# A table of elastic constant C13, shear modulus and minimum direct gap for crystals that contain indium

Using Quantum ESPRESSO with PBEsol, the elastic constant C13, shear modulus and minimum direct gap were calculated for 20 crystals that contain indium. The table below shows what came out.

| crystal | structure | C13 (GPa) | shear modulus (GPa) | minimum direct gap (eV) |
|---|---|---|---|---|
| InF3 | R-3c | 18 | 20.43 | 4.267 |
| Al3InO6 | R-3 | 75 | 96.66 | 3.816 |
| AlInO3 | R32 | 122 | 89.82 | 2.839 |
| ScAl2InN4 | P-42m | 141 | 68.88 | 2.606 |
| AlGa2InO6 | P-3m1 | 128 | 75.23 | 2.254 |
| Sc2AlInN4 | R-3m | 102 | 123.98 | 2.038 |
| YInS2 | R3m | 29 | 22.38 | 1.628 |
| Al3InP4 | I-42m | 63 | 42.13 | 1.601 |
| InAsO4 | I4_1/a | 111 | 51.36 | 1.499 |
| Sc4InN5 | I4/m | 121 | 142.33 | 1.449 |
| VInC2 | P6_3mc | 93 | 46.16 | 1.315 |
| Y2AlInN4 | P3m1 | 105 | 38.44 | 1.138 |
| CuInS2 | R-3m | 54 | 12.62 | 1.124 |
| AlIn3P4 | P3m1 | 39 | 34.16 | 1.030 |
| In2Te5 | I4/m | 9 | 15.46 | 0.808 |
| ScAl2InN4 | P4mm | 135 | 144.45 | 0.743 |
| LaAlInN3 | P3m1 | 102 | 40.93 | 0.614 |
| InO | I4/mmm | 57 | 24.35 | 0.591 |
| YScInN3 | I4mm | 123 | 109.65 | 0.584 |
| AlInSbP | P-4m2 | 46 | 29.60 | 0.146 |

There is a tendency in the table: where the elastic constant C13 is higher, the shear modulus is usually higher as well. It is a tendency, not a strict law, so some crystals may not follow it. One exception is given by ScAl2InN4 (P-42m) and Sc2AlInN4, with values of elastic constant C13 of 141 GPa and 102 GPa and values of shear modulus of 68.88 GPa and 123.98 GPa. Here the crystal with the higher elastic constant C13, ScAl2InN4 (P-42m), has the lower shear modulus. A second exception appears when we compare InAsO4 with Al3InO6. The elastic constant C13 of InAsO4 is 111 GPa, against 75 GPa for Al3InO6, yet its shear modulus of 51.36 GPa is lower than the 96.66 GPa of Al3InO6.